# Calculated volume per atom, basal-plane Drude plasma energy, density and basal-plane product of resistivity and mean free path for a set of crystals of space group I4mm

This table gives calculated values of the volume per atom, basal-plane Drude plasma energy, density and basal-plane product of resistivity and mean free path for 15 crystals of space group I4mm. The calculations used PBE and were carried out in VASP.

```
crystal	volume per atom (Å³)	basal-plane Drude plasma energy (eV)	density (g/cm³)	basal-plane product of resistivity and mean free path (×10⁻¹⁶ Ω m²)
LaAl3Au	21.050	4.120	6.58	21.7
LaIrGe3	20.355	3.435	8.96	25.1
LaIrSi3	18.279	3.892	7.55	19.9
TaWMo	16.548	6.941	15.41	9.2
FeCoPd	12.953	5.234	9.45	9.4
NiRuSi3	12.677	4.081	6.39	12.6
CoNiPt	12.662	6.691	13.67	5.2
CoCuRu	12.248	5.557	10.10	5.7
CoNiCu	11.253	6.116	8.91	6.5
HfTaNbN3	11.149	9.610	12.27	5.0
HfTiNbN3	10.823	8.488	9.24	5.6
HfNbCrN3	10.712	7.393	9.44	6.6
TiTaWC3	10.652	6.829	11.66	7.4
HfTi2CN2	10.620	6.405	8.19	8.0
Nb2VCN2	10.405	6.904	7.36	5.5
```

The values of the basal-plane product of resistivity and mean free path span the interval between 5.0 ×10⁻¹⁶ Ω m², found for HfTaNbN3, and 25.1 ×10⁻¹⁶ Ω m², found for LaIrGe3. The table shows a tendency for the basal-plane Drude plasma energy to decrease as the basal-plane product of resistivity and mean free path increases, such that crystals with a larger basal-plane product of resistivity and mean free path mostly have a lower basal-plane Drude plasma energy.

TaWMo and CoCuRu do not follow the tendency. The basal-plane product of resistivity and mean free path is 9.2 ×10⁻¹⁶ Ω m² for TaWMo and 5.7 ×10⁻¹⁶ Ω m² for CoCuRu, so larger for TaWMo, while the basal-plane Drude plasma energy of TaWMo (6.941 eV) is higher than that of CoCuRu (5.557 eV). CoCuRu and HfTiNbN3 have nearly the same basal-plane product of resistivity and mean free path, 5.7 ×10⁻¹⁶ Ω m² and 5.6 ×10⁻¹⁶ Ω m², yet their basal-plane Drude plasma energies differ clearly, at 5.557 eV and 8.488 eV. The 3 crystals that contain lanthanum have a mean basal-plane product of resistivity and mean free path of 22.2 ×10⁻¹⁶ Ω m², while the remaining crystals have a mean of 7.2 ×10⁻¹⁶ Ω m². The volumes given by PBE are typically a little too large, and the resulting densities accordingly a little too low.